For this exercise we take 17 films that contain silicon and tabulate their work function and density of states near the Fermi level, values that were calculated with LDA using VASP 6.6.1. The crystal structures used here had been relaxed beforehand with another method, PBE.

```
crystal,crystal structure,film,work function (eV),DOS within 0.2 eV of the Fermi level (states/eV per atom)
Pd2SiGe(001),P2_1/m,18.9 Å,4.7,0.37
ZrSi(010),Pnma,5.7 Å,4.0,0.44
HfTiSiC(010),Pmc2_1,14.4 Å,4.2,0.45
CoAuSi4(11-20),R-3m,5.9 Å,5.1,0.45
W3MoSi8(010),Cmmm,7.9 Å,4.6,0.57
BaSi2(11-20),CdI2 type,6.1 Å,3.4,0.58
Mo5Si2C3(11-20),–,"7 Å, Si at the surface",5.0,0.61
HfCo2WSi2(010),Pmc2_1,21.2 Å,4.1,0.61
TiSi(010),Cmmm,12.5 Å,3.8,0.70
WSiGe(100),I4mm,6.6 Å,5.1,0.76
CoSi2(11-20),CdI2 type,7.0 Å,4.9,0.76
Ni2SiGe(010),Pmn2_1,5.4 Å,5.0,0.80
TiPtSi2(010),Pmc2_1,4.7 Å,5.0,0.83
TaSiAs(100),P4/nmm,5.3 Å,4.9,0.88
HfTaSi(110),Fmmm,6.7 Å,3.9,1.02
ZrTiSi2(010),Pmc2_1,5.2 Å,4.1,1.23
Zr3Si2(100),P4/mbm,3.6 Å,3.9,1.24
```

The work function does not follow the density of states near the Fermi level in any obvious way here. For the 3 crystals that contain zirconium, the density of states near the Fermi level averages 0.97 states/eV per atom, whereas the remaining crystals have a mean of 0.67 states/eV per atom.